### Calculated defect formation energy and gap between filled and empty levels for point defects in crystals that contain oxygen

For 9 point defects in crystals that contain oxygen, defect formation energy and gap between filled and empty levels were computed with PBE, using Quantum ESPRESSO, and are collected below.

| crystal | crystal structure | defect | defect formation energy (eV) | gap between filled and empty levels (eV) |
|---|---|---|---|---|
| SiGeO4 | I-4 | Ge-on-Si antisite, cell of 30 atoms | 3.5 | 4.348 |
| GeO2 | Pa-3 | O interstitial, cell of 25 atoms | 4.9 | 0.913 |
| ZnAl2O4 | spinel | H interstitial, cell of 29 atoms | 2.9 | 0.574 |
| ZrTiPb2O6 | P4mm | Ti-on-Pb antisite, cell of 30 atoms | -1.2 | 0.284 |
| BaSrMgWO6 | F-43m | Sr-on-W antisite, cell of 40 atoms | 10.9 | 0.048 |
| Y2TaNbO8 | C2 | Nb-on-Y antisite (site 2 of 2), cell of 24 atoms | 5.5 | 0.035 |
| Al2GaInO6 | R3 | H interstitial, cell of 41 atoms | 2.3 | 0.000 |
| Y2O3 | R-3c | Y vacancy, cell of 29 atoms | 4.2 | 0.000 |
| Zn2GeSnO6 | R3 | Zn-on-Ge antisite, cell of 40 atoms | 4.0 | 0.000 |

Plotted against each other, defect formation energy and gap between filled and empty levels scatter without a clear trend in this set. The 3 crystals that contain germanium have a mean gap between filled and empty levels of 1.754 eV, against 0.157 eV for the rest.